The mean nearest-neighbour distance and ionisation energy of films with (010) faces

For 11 films with (010) faces, we collect here the mean nearest-neighbour distance and ionisation energy as calculated with PBE using the unnamed plane-wave code.

```
crystal,crystal structure,film,mean nearest-neighbour distance (Å),ionisation energy (eV)
Ba3P4(010),Fdd2,4.6 Å,2.63,2.756
YGaIn2N4(010),Cm,8.9 Å,2.05,4.406
AlGaIn3Sb3N2(010),Cm,8.0 Å,2.23,4.607
ScAlIn2N4(010),Cm,5.2 Å,1.97,4.637
NaCuO2(010),C2/m,4.2 Å,1.93,4.759
ScAl3Ga2N6(010),C2/m,13.4 Å,2.01,4.898
LaInCu2O4(010),C2/m,3.6 Å,1.90,4.918
Mg2ZnCdO4(010),Cm,6.7 Å,1.96,5.729
SiGeN2O(010),Cm,9.0 Å,1.70,6.522
TaNbO5(010),P2_1/m,3.9 Å,1.85,6.773
Zr3HfO8(010),Immm,6.9 Å,2.00,7.310
```

The mean nearest-neighbour distance spans from 1.70 Å for SiGeN2O(010) up to 2.63 Å for Ba3P4(010). There is a general trend for the mean nearest-neighbour distance to be smaller where the ionisation energy is higher. Zr3HfO8(010) does not fit this tendency: its ionisation energy is higher than that of LaInCu2O4(010) (7.310 eV against 4.918 eV), yet its mean nearest-neighbour distance is larger (2.00 Å against 1.90 Å).